Calculated values of maximum atomic spin moment and lattice parameter a for 6 crystals of space group Pm-3 follow. Method: PBE. Program: GPAW 26.7.0.

```
crystal	max. spin moment of an atom (μB)	a (Å)
Mn6AlIn	0.655	4.642
Mn6AlSi	0.489	4.488
V6GaSi	0.178	4.754
V6GaPb	0.230	4.921
V6AlIn	0.305	4.898
Ti6GaPb	0.053	5.192
```

The maximum atomic spin moment is largest for Mn6AlIn and smallest for Ti6GaPb, at 0.655 μB and 0.053 μB. The maximum atomic spin moment mostly falls as the lattice parameter a rises, being smaller in crystals whose lattice parameter a is larger. Mn6AlIn is an exception: its lattice parameter a is larger than that of Mn6AlSi (4.642 Å against 4.488 Å), yet its maximum atomic spin moment is larger (0.655 μB against 0.489 μB). Mean maximum atomic spin moment: 0.154 μB for the 3 crystals that contain gallium, 0.483 μB for the rest.